### Shear modulus and longitudinal speed of sound for crystals that contain vanadium

Calculated values of shear modulus and longitudinal speed of sound are reported here for 12 crystals that contain vanadium. They were obtained with SevenNet 0.13.0 at the SevenNet-0 level. The mean atomic mass listed in the table is not a calculated quantity but follows directly from the chemical formula.

```json
[
  {"crystal": "Lu2VAsS8 (I-4m2)", "shear modulus (GPa)": 11, "longitudinal speed of sound (km/s)": 3.61, "mean atomic mass (u)": 61},
  {"crystal": "VFeSb (half-Heusler)", "shear modulus (GPa)": 17, "longitudinal speed of sound (km/s)": 4.30, "mean atomic mass (u)": 76},
  {"crystal": "TaVC (P3m1)", "shear modulus (GPa)": 78, "longitudinal speed of sound (km/s)": 5.38, "mean atomic mass (u)": 81},
  {"crystal": "TaVBi2O8 (I-4m2)", "shear modulus (GPa)": 32, "longitudinal speed of sound (km/s)": 4.89, "mean atomic mass (u)": 65},
  {"crystal": "Ti2Ta2NbVC6 (Amm2)", "shear modulus (GPa)": 128, "longitudinal speed of sound (km/s)": 7.33, "mean atomic mass (u)": 56},
  {"crystal": "ScNb2VB4 (P1)", "shear modulus (GPa)": 79, "longitudinal speed of sound (km/s)": 7.19, "mean atomic mass (u)": 41},
  {"crystal": "V2AlGaO6 (R3)", "shear modulus (GPa)": 46, "longitudinal speed of sound (km/s)": 7.21, "mean atomic mass (u)": 29},
  {"crystal": "VMo3Si4Ge4 (Imm2)", "shear modulus (GPa)": 56, "longitudinal speed of sound (km/s)": 5.94, "mean atomic mass (u)": 62},
  {"crystal": "HfVIr6 (Fm-3m)", "shear modulus (GPa)": 74, "longitudinal speed of sound (km/s)": 4.51, "mean atomic mass (u)": 173},
  {"crystal": "Ba2LaVO6 (C2/m)", "shear modulus (GPa)": 26, "longitudinal speed of sound (km/s)": 5.10, "mean atomic mass (u)": 56},
  {"crystal": "Nb2VNi (Ama2)", "shear modulus (GPa)": 47, "longitudinal speed of sound (km/s)": 5.64, "mean atomic mass (u)": 74},
  {"crystal": "Ta2VN3 (Amm2)", "shear modulus (GPa)": 130, "longitudinal speed of sound (km/s)": 6.37, "mean atomic mass (u)": 76}
]
```

Crystals with a higher shear modulus generally also have a higher longitudinal speed of sound, although the trend is not without exceptions. The trend does not hold for TaVC and V2AlGaO6. The shear modulus is higher for TaVC (78 GPa) than for V2AlGaO6 (46 GPa), but the longitudinal speed of sound of TaVC, 5.38 km/s, is lower than the 7.21 km/s of V2AlGaO6.